# Lattice parameter a and density of states near the Fermi level of crystals of space group Cmcm

Here are lattice parameter a and density of states near the Fermi level for 8 crystals of space group Cmcm. All values come from rVV10 calculations run in VASP 6.6.1.

| crystal | a (Å) | DOS within 0.2 eV of the Fermi level (states/eV per atom) |
|---|---|---|
| Ge2Te | 4.238 | 0.16 |
| Sn2Te | 4.834 | 0.18 |
| Si2Te | 4.013 | 0.18 |
| MoS3 | 4.323 | 0.41 |
| NbSi2 | 3.577 | 0.44 |
| CoPbH3 | 3.305 | 0.47 |
| MoSe3 | 4.878 | 0.58 |
| TiAl2 | 3.961 | 0.74 |

The lattice parameter a runs from 3.305 Å for CoPbH3 up to 4.878 Å for MoSe3. Sorting by density of states near the Fermi level leaves the lattice parameter a column without any clear trend. The lattice parameter a climbs steadily down the group: Si2Te 4.013 Å, Ge2Te 4.238 Å, Sn2Te 4.834 Å.